Table of width of the top valence band, density and band gap for crystals that contain caesium

This entry collects the width of the top valence band, density and band gap of 9 crystals that contain caesium. The values are results of PBEsol calculations performed with the unnamed plane-wave code.

| crystal | top valence band width (eV) | density (g/cm³) | band gap (eV) |
|---|---|---|---|
| Cs2GeF6 (Fm-3m) | 0.03 | 4.18 | 6.33 |
| CsBH4 (F-43m) | 0.34 | 2.60 | 5.46 |
| CsBr (CsCl type) | 1.29 | 4.63 | 4.45 |
| CsBr (zinc blende) | 0.24 | 2.74 | 4.10 |
| CsPbF3 (cubic perovskite) | 3.56 | 5.91 | 2.62 |
| Cs2MnCl6 (Fm-3m) | 0.26 | 3.42 | 1.46 |
| CsPbBr3 (cubic perovskite) | 2.07 | 4.76 | 1.44 |
| Cs2NaInH6 (Fm-3m) | 0.57 | 4.09 | 1.14 |
| Cs2AgBiBr6 (Fm-3m) | 1.27 | 5.04 | 1.10 |

- The values of density lie between 2.60 g/cm³, found for CsBH4, and 5.91 g/cm³, found for CsPbF3.
- Crystals with a higher density tend, on the whole, to have a larger width of the top valence band as well.
- The tendency does not hold for Cs2GeF6 and CsBH4. With a density of 4.18 g/cm³, Cs2GeF6 lies above CsBH4 at 2.60 g/cm³, yet the width of the top valence band of Cs2GeF6 is smaller, with 0.03 eV against 0.34 eV.